## Overview of crystals that contain aluminium with calculated minimum direct gap, mean nearest-neighbour distance and density

The values in this table come from revTPSS calculations in VASP and cover the minimum direct gap, mean nearest-neighbour distance and density of 20 crystals that contain aluminium. The mean atomic mass in the table follows from the formula and is not a calculated result.

```json
[
  {"crystal": "ScAlGa2O6 (R3)", "minimum direct gap (eV)": 3.751, "mean atomic mass (u)": 31, "mean nearest-neighbour distance (Å)": 1.93, "density (g/cm³)": 5.074},
  {"crystal": "LuAlGa2O6 (R3)", "minimum direct gap (eV)": 3.535, "mean atomic mass (u)": 44, "mean nearest-neighbour distance (Å)": 1.94, "density (g/cm³)": 7.113},
  {"crystal": "LaScAl2O6 (Imm2)", "minimum direct gap (eV)": 3.729, "mean atomic mass (u)": 33, "mean nearest-neighbour distance (Å)": 1.97, "density (g/cm³)": 5.362},
  {"crystal": "LuYAl2O6 (Fm-3m)", "minimum direct gap (eV)": 2.993, "mean atomic mass (u)": 41, "mean nearest-neighbour distance (Å)": 1.99, "density (g/cm³)": 6.932},
  {"crystal": "LaYAl2O6 (I-42m)", "minimum direct gap (eV)": 3.607, "mean atomic mass (u)": 38, "mean nearest-neighbour distance (Å)": 2.00, "density (g/cm³)": 5.948},
  {"crystal": "LaAl2BiO6 (I-42m)", "minimum direct gap (eV)": 2.613, "mean atomic mass (u)": 50, "mean nearest-neighbour distance (Å)": 2.02, "density (g/cm³)": 7.622},
  {"crystal": "Y2ScAlN4 (P-42m)", "minimum direct gap (eV)": 0.812, "mean atomic mass (u)": 38, "mean nearest-neighbour distance (Å)": 2.06, "density (g/cm³)": 4.176},
  {"crystal": "AlBP2 (R3m)", "minimum direct gap (eV)": 1.597, "mean atomic mass (u)": 25, "mean nearest-neighbour distance (Å)": 2.08, "density (g/cm³)": 2.588},
  {"crystal": "Sr2AlBiO6 (Fm-3m)", "minimum direct gap (eV)": 0.218, "mean atomic mass (u)": 51, "mean nearest-neighbour distance (Å)": 2.11, "density (g/cm³)": 6.593},
  {"crystal": "AlBAs2 (Pmn2_1)", "minimum direct gap (eV)": 0.423, "mean atomic mass (u)": 47, "mean nearest-neighbour distance (Å)": 2.17, "density (g/cm³)": 4.340},
  {"crystal": "Sc3AlN4 (C2/m)", "minimum direct gap (eV)": 1.347, "mean atomic mass (u)": 27, "mean nearest-neighbour distance (Å)": 2.17, "density (g/cm³)": 4.193},
  {"crystal": "AlInP2 (P3m1)", "minimum direct gap (eV)": 1.692, "mean atomic mass (u)": 51, "mean nearest-neighbour distance (Å)": 2.42, "density (g/cm³)": 3.666},
  {"crystal": "GaAlAs2 (Pmn2_1)", "minimum direct gap (eV)": 1.396, "mean atomic mass (u)": 62, "mean nearest-neighbour distance (Å)": 2.46, "density (g/cm³)": 4.470},
  {"crystal": "GaAl3As4 (Pmm2)", "minimum direct gap (eV)": 1.451, "mean atomic mass (u)": 56, "mean nearest-neighbour distance (Å)": 2.46, "density (g/cm³)": 4.076},
  {"crystal": "AlGaInAs3 (P3m1)", "minimum direct gap (eV)": 0.274, "mean atomic mass (u)": 73, "mean nearest-neighbour distance (Å)": 2.48, "density (g/cm³)": 4.882},
  {"crystal": "AlInAs2 (Pmn2_1)", "minimum direct gap (eV)": 0.825, "mean atomic mass (u)": 73, "mean nearest-neighbour distance (Å)": 2.50, "density (g/cm³)": 4.741},
  {"crystal": "AlGaIn4As5P (Cm)", "minimum direct gap (eV)": 0.278, "mean atomic mass (u)": 80, "mean nearest-neighbour distance (Å)": 2.53, "density (g/cm³)": 5.095},
  {"crystal": "AlIn2SbAs2 (Imm2)", "minimum direct gap (eV)": 0.339, "mean atomic mass (u)": 88, "mean nearest-neighbour distance (Å)": 2.56, "density (g/cm³)": 5.106},
  {"crystal": "Al3Sb2As (P3m1)", "minimum direct gap (eV)": 0.623, "mean atomic mass (u)": 67, "mean nearest-neighbour distance (Å)": 2.57, "density (g/cm³)": 4.054},
  {"crystal": "InAlSb2 (P3m1)", "minimum direct gap (eV)": 0.625, "mean atomic mass (u)": 96, "mean nearest-neighbour distance (Å)": 2.72, "density (g/cm³)": 4.981}
]
```

The table shows a tendency for the mean nearest-neighbour distance to decrease as the minimum direct gap increases. Counter to this tendency, the mean nearest-neighbour distance of AlInAs2 (2.50 Å) is larger than that of Sr2AlBiO6 (2.11 Å), even though the minimum direct gap of AlInAs2 is larger (0.825 eV vs 0.218 eV). Y2ScAlN4 and AlInAs2 have nearly the same minimum direct gap (0.812 eV and 0.825 eV) but clearly different values of the mean nearest-neighbour distance (2.06 Å and 2.50 Å). Of all entries, ScAlGa2O6 reaches the largest minimum direct gap (3.751 eV), while Sr2AlBiO6 shows the smallest (0.218 eV).